**Table of surface energy and work function for films with (010) faces**

Using r2SCAN in GPAW 26.7.0, we calculate the surface energy and work function for each of 8 films with (010) faces. The table shows the values.

| crystal | crystal structure | film | surface energy (J/m²) | work function (eV) |
|---|---|---|---|---|
| Ti2NbCN2(010) | Imm2 | 4.3 Å | 1.610 | 2.834 |
| Ag3O4(010) | P2_1/c | 13.8 Å | 1.104 | 6.199 |
| HfTa2C3(010) | Immm | 9.0 Å | 1.649 | 3.324 |
| VWSi4(010) | Cmmm | 15.6 Å | 2.409 | 4.396 |
| NiSi(010) | Pmmn | 11.4 Å | 1.758 | 5.008 |
| TaNbP2(010) | Imm2 | 10.0 Å | 2.841 | 4.747 |
| ZrGa2(010) | Cmmm | 12.8 Å | 1.266 | 3.925 |
| CoPtSi2(010) | Pmc2_1 | 17.7 Å | 2.188 | 4.686 |

The surface energy ranges from 1.104 J/m² for Ag3O4(010) to 2.841 J/m² for TaNbP2(010). The work function does not follow the surface energy in any clear way in this set.